For 17 point defects in crystals that contain bismuth, the table gives the density of states near the Fermi level, change in volume per atom and distance to the site's neighbours. The values come from calculations with PBE, carried out in the unnamed code.

<table>
<tr><th>crystal</th><th>crystal structure</th><th>defect</th><th>DOS within 0.4 eV of the Fermi level (states/eV per atom)</th><th>change in volume (%)</th><th>mean distance to neighbours (Å)</th></tr>
<tr><td>PdBi2</td><td>C2/m</td><td>6.25% Sn</td><td>0.4</td><td>-0.8</td><td>2.84</td></tr>
<tr><td>Y2BiO2</td><td>I4/mmm</td><td>25% S</td><td>0.2</td><td>10.3</td><td>2.50</td></tr>
<tr><td>BaBiO3</td><td>C2/m</td><td>16.7% N</td><td>0.2</td><td>-2.1</td><td>2.15</td></tr>
<tr><td>Ga4Bi3As</td><td>Amm2</td><td>S-doped, cell of 32 atoms</td><td>0.2</td><td>0.6</td><td>2.63</td></tr>
<tr><td>NaScBi2Sb2</td><td>Amm2</td><td>10% Pb</td><td>0.4</td><td>0.6</td><td>3.39</td></tr>
<tr><td>GaBi</td><td>P4/nmm</td><td>12.5% Cd</td><td>0.4</td><td>-0.5</td><td>3.23</td></tr>
<tr><td>Tl6BiSb5</td><td>P-4m2</td><td>Cd-doped, cell of 24 atoms</td><td>0.2</td><td>-1.3</td><td>2.86</td></tr>
<tr><td>Sr4Sn2BiSbP4</td><td>I4mm</td><td>Ba-doped, cell of 24 atoms</td><td>0.3</td><td>1.5</td><td>3.25</td></tr>
<tr><td>Bi2Te</td><td>P-3m1</td><td>Fe-doped, cell of 36 atoms</td><td>0.5</td><td>-2.6</td><td>2.83</td></tr>
<tr><td>BaPd2BiSb</td><td>Pmm2</td><td>25% Au</td><td>0.5</td><td>2.1</td><td>2.85</td></tr>
<tr><td>CoBi3</td><td>Pnma</td><td>4.17% In</td><td>0.7</td><td>-0.8</td><td>2.79</td></tr>
<tr><td>PtBi2</td><td>Pa-3</td><td>12.5% Ag</td><td>0.5</td><td>1.3</td><td>2.92</td></tr>
<tr><td>Ga2BiSb</td><td>R3m</td><td>25% Te</td><td>0.2</td><td>1.1</td><td>2.82</td></tr>
<tr><td>In3TlBi3Sb</td><td>Amm2</td><td>16.7% Zn</td><td>0.4</td><td>-1.9</td><td>2.93</td></tr>
<tr><td>Ga4Bi3Sb</td><td>I4mm</td><td>S-doped, cell of 32 atoms</td><td>0.3</td><td>-0.7</td><td>2.55</td></tr>
<tr><td>La4BiSb</td><td>I4mm</td><td>Sn-doped, cell of 30 atoms</td><td>1.2</td><td>0.4</td><td>3.40</td></tr>
<tr><td>NaBi</td><td>P4/mmm</td><td>Zr-doped, cell of 32 atoms</td><td>0.4</td><td>0.6</td><td>3.37</td></tr>
</table>

No clear trend links the distance to the site's neighbours to the change in volume per atom here. Among these crystals, Y2BiO2 with 25% S reaches the largest change in volume per atom. The crystal with the smallest change in volume per atom is Fe-doped Bi2Te.